Calculated density of states near the Fermi level and Fermi velocity of crystals that contain arsenic

I calculated the density of states near the Fermi level and Fermi velocity of 6 crystals that contain arsenic with LDA (VWN) in FLEUR and list the results in the table below. All structures were relaxed with LDA prior to the calculations reported here. Unlike the other columns, the mean atomic mass requires no calculation and is derived from the formula alone.

| crystal | DOS within 0.2 eV of the Fermi level (states/eV per atom) | mean Fermi velocity (×10⁵ m/s) | mean atomic mass (u) |
|---|---|---|---|
| NiGeAs (half-Heusler) | 0.6 | 6.3 | 69 |
| PtGeAs (half-Heusler) | 0.5 | 7.8 | 114 |
| CuGeAs (half-Heusler) | 0.2 | 5.3 | 70 |
| Al2AsN (P4/mmm) | 0.2 | 3.7 | 36 |
| PdGeAs (half-Heusler) | 0.5 | 7.3 | 85 |
| Cu2AsBr (R3m) | 0.3 | 5.2 | 70 |

As a rule, though not without exceptions, the crystals with a higher density of states near the Fermi level are also those whose Fermi velocity is higher. Compare NiGeAs and PtGeAs. The density of states near the Fermi level of NiGeAs is higher (0.6 states/eV per atom against 0.5 states/eV per atom), but its Fermi velocity is lower (6.3 ×10⁵ m/s against 7.8 ×10⁵ m/s), contrary to the tendency.